**Effective electron masses of crystals that contain carbon**

Listed are 15 crystals that contain carbon with their effective electron masses, as calculated with GFN1-xTB in tblite. All structures had been relaxed with PBE before these calculations. Mean atomic masses follow from the chemical formulas and are not results of the calculations.

<table>
<tr><th>crystal</th><th>electron mass (mₑ)</th><th>mean atomic mass (u)</th></tr>
<tr><td>Si7GeC8 (P3m1)</td><td>0.495</td><td>22.8</td></tr>
<tr><td>Si6GeC7 (R3m)</td><td>0.524</td><td>23.2</td></tr>
<tr><td>Si7PbC8 (P3m1)</td><td>0.529</td><td>31.2</td></tr>
<tr><td>Si6PbC7 (R3m)</td><td>0.540</td><td>32.8</td></tr>
<tr><td>Si4GeC5 (R3m)</td><td>0.546</td><td>24.5</td></tr>
<tr><td>SiC (R3m)</td><td>0.574</td><td>20.0</td></tr>
<tr><td>Si7SnC8 (Cm)</td><td>0.596</td><td>25.7</td></tr>
<tr><td>SiC (P3m1)</td><td>0.629</td><td>20.0</td></tr>
<tr><td>Si4SnC5 (R3m)</td><td>0.667</td><td>29.1</td></tr>
<tr><td>Si7SnC8 (P3m1)</td><td>0.728</td><td>25.7</td></tr>
<tr><td>Si5SnC6 (P3m1)</td><td>0.767</td><td>27.6</td></tr>
<tr><td>TiSi4C5 (R3m)</td><td>1.728</td><td>22.0</td></tr>
<tr><td>HfSi4C5 (R3m)</td><td>3.102</td><td>35.1</td></tr>
<tr><td>ZrSi4C5 (R3m)</td><td>4.141</td><td>26.4</td></tr>
<tr><td>ZrSi6C7 (R3m)</td><td>4.233</td><td>24.6</td></tr>
</table>

There is no evident relation between the mean atomic mass and the effective electron mass among the crystals listed. Si4GeC5 and ZrSi6C7 match closely in mean atomic mass, at 24.5 u and 24.6 u, while their effective electron mass values, 0.546 mₑ and 4.233 mₑ, are clearly apart. The effective electron mass ranges from 0.495 mₑ for Si7GeC8 to 4.233 mₑ for ZrSi6C7. Down the group, the effective electron mass does not change in one direction: Si7GeC8 0.495 mₑ, Si7SnC8 (P3m1) 0.728 mₑ, Si7PbC8 0.529 mₑ.